### Density of states near the Fermi level, Fermi velocity, degree of spin polarisation near the Fermi level and maximum atomic spin moment in crystals that contain palladium

For 14 crystals that contain palladium, we calculated the density of states near the Fermi level, Fermi velocity, degree of spin polarisation near the Fermi level and maximum atomic spin moment with PBE, using GPAW 26.7.0. The results are collected in the table that follows. These calculations start from structures that had already been relaxed, using PBEsol rather than the method applied here.

```
crystal            DOS within 0.2 eV of the Fermi level (states/eV per atom)  mean Fermi velocity (×10⁵ m/s)  degree of spin polarisation (%)  max. spin moment of an atom (μB)
Ni2Pd (Immm)                                                           1.573                            2.52                             80.7                             0.752
Co2NiPd (Cmmm)                                                         1.083                            3.22                             74.0                             1.789
Co2Pd (Immm)                                                           1.103                            2.90                             75.6                             1.799
Co2Pd (CdI2 type)                                                      0.827                            3.89                             59.1                             1.800
CoNiPd2 (Pmm2)                                                         1.026                            3.06                             72.1                             1.952
FeCo2Pd (P-6m2)                                                        1.087                            2.50                             67.4                             2.456
FeCo2Pd (Pmm2)                                                         0.916                            2.63                             68.8                             2.670
Fe3Pd (Fm-3m)                                                          0.957                            2.49                             69.3                             2.832
FeCoAuPd (Pmmm)                                                        0.823                            3.19                             63.9                             2.966
FeNiPdRh (Pmmm)                                                        0.785                            3.42                              7.8                             2.985
MnFePdPt (Pmmm)                                                        1.086                            3.13                             42.5                             3.349
MnFeCoPd (Pmmm)                                                        0.869                            3.15                             54.0                             3.378
MnPdTe2 (P-3m1)                                                        0.511                            5.44                             17.5                             3.420
BaMnPd2 (P4/mmm)                                                       0.481                            4.63                             12.1                             3.887
```

Crystals with a larger maximum atomic spin moment tend to have a lower degree of spin polarisation near the Fermi level. One exception is Fe3Pd. Its maximum atomic spin moment of 2.832 μB is larger than the 1.800 μB of Co2Pd (CdI2 type), but its degree of spin polarisation near the Fermi level, at 69.3 %, is higher than that of Co2Pd (CdI2 type), at 59.1 %.

The tendency does not hold for MnFeCoPd and FeNiPdRh either. Here MnFeCoPd is the crystal with the larger maximum atomic spin moment, 3.378 μB as opposed to 2.985 μB, while its degree of spin polarisation near the Fermi level (54.0 %) is higher than that of FeNiPdRh (7.8 %). The 4 crystals that contain manganese have a mean degree of spin polarisation near the Fermi level of 31.5 %, while the rest average 63.9 %.